### Fluorine vacancies in crystals that contain fluorine: calculated gap between filled and empty levels and maximum shift of a host atom

The gap between filled and empty levels and maximum shift of a host atom of 8 fluorine vacancies in crystals that contain fluorine have been calculated with PBEsol, using VASP. The results are collected in the following table.

| crystal | crystal structure | defect | gap between filled and empty levels (eV) | max. shift of a host atom (Å) |
|---|---|---|---|---|
| YTeF | R-3m | F vacancy, cell of 23 atoms | 0.000 | 0.6 |
| Mg3FeF8 | Cmmm | F vacancy (site 3 of 3), cell of 23 atoms | 0.021 | 0.3 |
| Y3SiF5 | P-62m | F vacancy (2-fold site), cell of 26 atoms | 0.000 | 0.2 |
| NaAuF4 | I4/mcm | F vacancy, cell of 23 atoms | 0.719 | 0.2 |
| KF | rock salt | F vacancy, cell of 31 atoms | 0.344 | 0.1 |
| Ba2BrClF2 | P4mm | F vacancy, cell of 23 atoms | 0.465 | 0.0 |
| BaClF | P4/nmm | F vacancy, cell of 23 atoms | 0.447 | 0.0 |
| AlF3 | ReO3 type | F vacancy, cell of 31 atoms | 1.215 | 0.0 |

A tendency is seen for the maximum shift of a host atom to fall as the gap between filled and empty levels rises: a larger gap between filled and empty levels mostly goes with a smaller maximum shift of a host atom. Against the trend, a larger gap between filled and empty levels is found for the F vacancy in NaAuF4 than for the F vacancy in BaClF (0.719 eV and 0.447 eV), whereas the maximum shift of a host atom of the F vacancy in NaAuF4 is larger: 0.2 Å, compared with 0.0 Å.